Computed maximum zone-centre phonon frequency without LO shift, band gap and minimum optical phonon frequency for crystals of space group Amm2

Calculations with PBE, run in the unnamed code, supply the maximum zone-centre phonon frequency without LO shift, band gap and minimum optical phonon frequency of the 12 crystals of space group Amm2 in the table. The formula alone determines the mean atomic mass, so this column is not a calculated result.

| crystal | mean atomic mass (u) | max. phonon at Γ, no LO shift (cm⁻¹) | band gap (eV) | min. optical phonon at Γ (cm⁻¹) |
|---|---|---|---|---|
| Ni2CuSn | 74.91 | 240 | 0.000 | 84.0 |
| Ga4SbAs2P | 72.68 | 317 | 0.000 | 46.7 |
| In4SbAs2P | 95.23 | 275 | 0.000 | 33.2 |
| Zr3TiSe8 | 79.44 | 291 | 0.525 | -60.8 |
| Al4SbAs2P | 51.31 | 379 | 0.706 | 57.2 |
| PbP2H5CI3 | 55.57 | 3080 | 0.741 | -762.2 |
| CsK5S6 | 43.40 | 456 | 1.484 | 55.8 |
| TaPb2BiO6 | 90.03 | 796 | 1.903 | 37.6 |
| RbLuTi2O6 | 45.22 | 725 | 2.526 | -63.6 |
| ScTaPb2O6 | 73.63 | 717 | 2.880 | 43.8 |
| CaHf2SnO6 | 61.18 | 759 | 3.308 | -86.2 |
| NaYZr2O6 | 39.03 | 757 | 3.442 | -82.6 |

Crystals with a higher minimum optical phonon frequency tend to have a lower maximum zone-centre phonon frequency without LO shift. Compare CsK5S6 with In4SbAs2P: the minimum optical phonon frequency of CsK5S6, 55.8 cm⁻¹, exceeds that of In4SbAs2P, 33.2 cm⁻¹, yet the maximum zone-centre phonon frequency without LO shift of CsK5S6, 456 cm⁻¹, is higher than the 275 cm⁻¹ of In4SbAs2P. At the top of the range in minimum optical phonon frequency stands Ni2CuSn with 84.0 cm⁻¹. At the bottom stands PbP2H5CI3 with -762.2 cm⁻¹. Replacing one element by the next in its group lowers the minimum optical phonon frequency each time: Al4SbAs2P 57.2 cm⁻¹, Ga4SbAs2P 46.7 cm⁻¹, In4SbAs2P 33.2 cm⁻¹. We report imaginary phonon frequencies with a minus sign. A negative entry thus signals that the structure, as given, is not stable.